Table 1 lists the surface energy, band gap and electron affinity of 10 films that contain barium. I calculated all values with PBEsol in GPAW 26.7.0.

| crystal | crystal structure | film | surface energy (J/m²) | band gap (eV) | electron affinity (eV) |
|---|---|---|---|---|---|
| Ba2HF3(11-20) | R3m | 8.7 Å | 0.4 | 3.337 | 0.72 |
| BaZrS3(001) | Pnma | 10.4 Å | 0.6 | 0.925 | 4.89 |
| BaS(110) | rock salt | 11.4 Å | 0.7 | 1.538 | 2.20 |
| BaHfN2(11-20) | R3m | 3.6 Å | 0.6 | 1.022 | 2.20 |
| BaAg2S2(11-20) | P-3m1 | 6.5 Å | 0.5 | 1.143 | 2.80 |
| BaSnS2(010) | P2_1/c | 18.1 Å | 0.2 | 1.676 | 2.05 |
| BaSrZnAs2(11-20) | P3m1 | 6.6 Å | 0.5 | 0.944 | 2.87 |
| Ba2CaF6(11-20) | P-3m1 | 6.3 Å | 0.4 | 5.401 | 0.84 |
| BaHCl(100) | P4/nmm | 10.9 Å | 0.5 | 3.299 | 1.27 |
| Ba2CdAs2(100) | Cmc2_1 | 4.6 Å | 0.6 | 1.043 | 1.56 |

Crystals with a larger electron affinity tend to have a smaller band gap, although the trend is not strict. An exception is BaS(110): its electron affinity of 2.20 eV is larger than that of Ba2CdAs2(100) (1.56 eV), but its band gap is larger, 1.538 eV compared with 1.043 eV. The mean electron affinity is 2.98 eV among the 4 crystals that contain sulfur and 1.58 eV among those that do not. The electron affinity ranges from 0.72 eV for Ba2HF3(11-20) to 4.89 eV for BaZrS3(001).